## Lattice parameter c and isotopically pure lattice thermal conductivity at 300 K of crystals of space group I4/mmm

For 8 crystals of space group I4/mmm, the lattice parameter c and isotopically pure lattice thermal conductivity at 300 K were calculated with PET-MAD-S 1.6, using UPET. The results are given in the following table.

<table>
<tr><th>crystal</th><th>c (Å)</th><th>lattice thermal conductivity at 300 K, single isotopes (W/(m K))</th></tr>
<tr><td>Sr2ZnN2</td><td>12.76</td><td>5.8</td></tr>
<tr><td>Sr2TiO4</td><td>12.61</td><td>6.0</td></tr>
<tr><td>Ba2SnO4</td><td>13.28</td><td>6.4</td></tr>
<tr><td>Ca2ZnN2</td><td>12.52</td><td>10.5</td></tr>
<tr><td>Li2CN2</td><td>8.68</td><td>14.4</td></tr>
<tr><td>Hf2N2O</td><td>10.89</td><td>18.3</td></tr>
<tr><td>Zr2N2O</td><td>11.09</td><td>21.0</td></tr>
<tr><td>Ti2N2O</td><td>10.04</td><td>24.5</td></tr>
</table>

Crystals with a larger lattice parameter c generally had a lower isotopically pure lattice thermal conductivity at 300 K. This did not hold for Zr2N2O and Li2CN2. The lattice parameter c of Zr2N2O, 11.09 Å, exceeded that of Li2CN2, 8.68 Å, but the isotopically pure lattice thermal conductivity at 300 K of Zr2N2O was higher, at 21.0 W/(m K) against 14.4 W/(m K). The isotopically pure lattice thermal conductivity at 300 K ranged from 5.8 W/(m K) for Sr2ZnN2 to 24.5 W/(m K) for Ti2N2O. For the series Ti2N2O 24.5 W/(m K), Zr2N2O 21.0 W/(m K), Hf2N2O 18.3 W/(m K), which differed only in one element taken from successive periods of the same group, the isotopically pure lattice thermal conductivity at 300 K decreased each time.